### Calculated formation energy, mean nearest-neighbour distance, band gap and density of crystals of space group P3m1

For 8 crystals of space group P3m1, the formation energy, mean nearest-neighbour distance, band gap and density given in the table were obtained from TM calculations performed with VASP 6.6.1.

| crystal | formation energy (eV/atom) | mean nearest-neighbour distance (Å) | band gap (eV) | density (g/cm³) |
|---|---|---|---|---|
| AlSiCN | −0.8581 | 1.8454 | 3.28 | 3.3 |
| GaSiCN | −0.4819 | 1.8529 | 2.98 | 4.8 |
| InSiCN | −0.1205 | 1.8936 | 1.58 | 5.6 |
| Ge3C | 0.5274 | 2.1159 | 0.00 | 5.7 |
| Cd5HgTe4Se2 | −0.3352 | 2.7407 | 0.27 | 6.1 |
| In3NiCu | −0.1220 | 2.6169 | 0.00 | 8.7 |
| In3NiAg | −0.0881 | 2.6859 | 0.00 | 8.8 |
| In3NiPd | −0.3508 | 2.6793 | 0.00 | 9.2 |

Across the table, the density generally follows the mean nearest-neighbour distance: where the mean nearest-neighbour distance is larger, the density is usually higher too. Not all pairs follow the trend. For Cd5HgTe4Se2, the mean nearest-neighbour distance is larger than for In3NiPd (2.7407 Å against 2.6793 Å), while the density of Cd5HgTe4Se2 (6.1 g/cm³) is lower than that of In3NiPd (9.2 g/cm³). The mean nearest-neighbour distance ranges from 1.8454 Å for AlSiCN to 2.7407 Å for Cd5HgTe4Se2.